## Calculated transverse speed of sound, minimum optical phonon frequency and shear modulus of crystals that contain copper

For 13 crystals that contain copper, the transverse speed of sound, minimum optical phonon frequency and shear modulus were calculated with SevenNet-l3i5, using SevenNet 0.13.0, and are summarised in the table.

```
crystal        structure  transverse speed of sound (km/s)  min. optical phonon at Γ (cm⁻¹)  shear modulus (GPa)
Sc3CuO             Pm-3m                             3.089                               58                 42.0
Co5Cu               C2/m                             2.795                               99                 70.5
ZrCuP              P-62m                             2.570                               99                 44.8
LiBeCuIr           F-43m                             2.364                              151                 57.3
CoCuPt              P3m1                             2.243                               75                 68.9
MnCu3         Cu3Au type                             2.220                              165                 40.0
SrHfCu10          P6/mmm                             2.073                               44                 36.1
Al3Cu5             P-6m2                             2.037                              −72                 25.1
Cu7Au              P-6m2                             1.747                               69                 32.0
MgCd2Cu2HgO6          Cm                             1.650                               25                 17.5
Cu2HgSnSe4           I-4                             1.606                               40                 16.0
In5CuSe8           F-43m                             1.550                               27                 13.7
CuCl            wurtzite                             1.532                               32                  9.8
```

- A general tendency is seen: as the transverse speed of sound becomes higher, the shear modulus mostly becomes higher too.
- One departure from this is found for Sc3CuO compared with CoCuPt. The transverse speed of sound is higher for Sc3CuO (3.089 km/s against 2.243 km/s), but the shear modulus is lower (42.0 GPa against 68.9 GPa).
- CoCuPt and MnCu3 have nearly the same transverse speed of sound (2.243 km/s and 2.220 km/s) but clearly different values of the shear modulus (68.9 GPa and 40.0 GPa).

In the table of phonon frequencies, negative values are used to denote imaginary frequencies. Where these appear, the structure is not stable in this form.